Table of volume per atom and bulk modulus for crystals that contain indium

This table holds volume per atom and bulk modulus for 11 crystals that contain indium. The values come from WC calculations run in GPAW.

\begin{tabular}{lrrr}
\hline
crystal & structure & volume per atom (Å³) & bulk modulus (GPa) \\
\hline
InAs & zinc blende & 28.110 & 57.0 \\
HfInAu & half-Heusler & 21.822 & 127.6 \\
InP & wurtzite & 25.270 & 67.9 \\
InAs & wurtzite & 28.090 & 56.8 \\
InB3P4 & P-43m & 14.636 & 125.8 \\
In2AsP & P-4m2 & 26.694 & 61.2 \\
InAs & rock salt & 22.555 & 73.2 \\
GaInAs2 & P-4m2 & 25.501 & 63.0 \\
InN & rock salt & 12.544 & 180.4 \\
InP & zinc blende & 25.343 & 67.6 \\
TiInAu & half-Heusler & 20.414 & 120.3 \\
\hline
\end{tabular}

In most pairs, the crystal with the larger volume per atom has the lower bulk modulus. The tendency does not hold for InAs (zinc blende) and InAs (wurtzite). The volume per atom of InAs (zinc blende) is larger, at 28.110 Å³ against 28.090 Å³, but its bulk modulus is higher: 57.0 GPa against 56.8 GPa.